**Band gaps of crystals of space group Cc: calculated values**

For 12 crystals of space group Cc, the band gaps were calculated with r2SCAN using GPAW 26.7.0, and the values are given below. Prior to these calculations, all structures were relaxed with PBEsol. Unlike the other columns, the mean atomic mass follows directly from the formula.

```
crystal    mean atomic mass (u)  band gap (eV)
Cu2GeTe3                  97.09           0.00
ZnWSe4                    94.18           0.25
SiGe                      50.36           0.72
In3AsP2                   80.22           0.77
Al2Te3                    87.35           1.61
Ga3AsP2                   57.67           1.83
Al3AsP2                   36.30           1.85
Al2Se3                    58.18           2.52
Al2Ga2CO4                 29.94           3.82
AlGaPbO4                  52.56           4.19
Mg2SiGeO6                 24.53           4.32
SiO2                      20.03           6.29
```

Crystals with a higher mean atomic mass tend to have a smaller band gap. One exception is given by Al2Se3, whose mean atomic mass (58.18 u) is higher than that of SiGe (50.36 u) while its band gap (2.52 eV) is larger than that of SiGe (0.72 eV). Averaged over the 4 crystals that contain oxygen, the band gap is 4.66 eV, while the remaining crystals average 1.19 eV. A steady fall of the band gap is found down the group in the series Al3AsP2 1.85 eV, Ga3AsP2 1.83 eV, In3AsP2 0.77 eV. Of all entries, SiO2 has the largest band gap, at 6.29 eV, while Cu2GeTe3 has the smallest, at 0.00 eV.